## Crystals that contain lead, with calculated maximum zone-centre phonon frequency without LO shift, heat capacity at 300 K and linear thermal expansion coefficient at 300 K

Calculations with PET-OMAD-S in UPET gave the maximum zone-centre phonon frequency without LO shift, heat capacity at 300 K and linear thermal expansion coefficient at 300 K of the 17 crystals that contain lead listed here.

| crystal | max. phonon at Γ, no LO shift (cm⁻¹) | isobaric heat capacity at 300 K (J/(K·mol of atoms)) | linear thermal expansion at 300 K (×10⁻⁶/K) |
|---|---|---|---|
| Si3Pb (Fmm2) | 442 | 21.84 | 0.7 |
| PbTiO3 (P4mm) | 647 | 20.55 | 3.2 |
| PbAs2O6 (P-31m) | 706 | 18.44 | 7.7 |
| Sc3PbB (Pm-3m) | 474 | 22.22 | 10.2 |
| MgPb2Se3 (P-3m1) | 226 | 24.83 | 15.4 |
| PtPb (NiAs type) | 155 | 25.81 | 19.2 |
| YPb3 (Cu3Au type) | 118 | 25.75 | 21.0 |
| SrPb (Cmcm) | 114 | 25.38 | 21.7 |
| CdPb3Te4 (R-3m) | 118 | 25.76 | 22.3 |
| GePbTeSe (R3m) | 153 | 25.55 | 23.7 |
| CaPb3 (Cu3Au type) | 145 | 25.70 | 23.9 |
| PbSnS2 (R-3m) | 221 | 26.02 | 28.7 |
| NaPb3 (Cu3Au type) | 139 | 26.11 | 30.8 |
| Ca2Pb (antifluorite) | 156 | 25.99 | 31.6 |
| PbBrF (P4/nmm) | 254 | 25.81 | 34.6 |
| PbF2 (fluorite) | 239 | 26.08 | 34.9 |
| Na2CdPb (F-43m) | 164 | 25.98 | 39.2 |

No crystal in the table exceeded NaPb3 in heat capacity at 300 K, which came to 26.11 J/(K·mol of atoms), and none fell below PbAs2O6, at 18.44 J/(K·mol of atoms). The crystals with the higher heat capacity at 300 K generally also had the larger linear thermal expansion coefficient at 300 K. An exception was PtPb: its heat capacity at 300 K of 25.81 J/(K·mol of atoms) was higher than the 25.55 J/(K·mol of atoms) of GePbTeSe, yet its linear thermal expansion coefficient at 300 K, 19.2 ×10⁻⁶/K, was smaller than that of GePbTeSe, 23.7 ×10⁻⁶/K. Another exception was found for NaPb3 and Na2CdPb. Although NaPb3 had the higher heat capacity at 300 K, at 26.11 J/(K·mol of atoms) compared with 25.98 J/(K·mol of atoms) for Na2CdPb, its linear thermal expansion coefficient at 300 K (30.8 ×10⁻⁶/K) was smaller than that of Na2CdPb (39.2 ×10⁻⁶/K). Although the heat capacity at 300 K of PtPb (25.81 J/(K·mol of atoms)) was close to that of Na2CdPb (25.98 J/(K·mol of atoms)), the linear thermal expansion coefficient at 300 K differed markedly between them, 19.2 ×10⁻⁶/K against 39.2 ×10⁻⁶/K.